Crystals of space group R-3m that contain tellurium compared by mean nearest-neighbour distance, band gap and density

This table holds calculated values of mean nearest-neighbour distance, band gap and density for 8 crystals of space group R-3m that contain tellurium. The calculations used PBEsol and were run in Quantum ESPRESSO. Mean atomic masses are taken from the formulas and do not depend on the calculations.

```
crystal   mean atomic mass (u)  mean nearest-neighbour distance (Å)  band gap (eV)  density (g/cm³)
Sr2TeS                      84                                 3.09          1.446              4.5
Ba2TeS                     109                                 3.27          1.410              4.9
Ca2TeS                      60                                 2.93          1.130              3.8
Mg2TeS                      52                                 2.73          0.284              4.0
ZnPb3Te4                   150                                 3.09          0.000              8.2
BiTe                       168                                 3.20          0.000              8.7
Bi4TeSe3                   150                                 3.05          0.000              8.9
Ag2TeSe                    106                                 2.75          0.000              8.1
```

Crystals with a larger band gap mostly have a lower density. An exception appears between Sr2TeS (band gap 1.446 eV, density 4.5 g/cm³) and Ca2TeS (band gap 1.130 eV, density 3.8 g/cm³). The band gap is larger for Sr2TeS, but its density is higher. The comparison of Ba2TeS with Mg2TeS gives one more exception. With 1.410 eV, the band gap of Ba2TeS is larger than the 0.284 eV of Mg2TeS, but the density of Ba2TeS is higher, 4.9 g/cm³ against 4.0 g/cm³.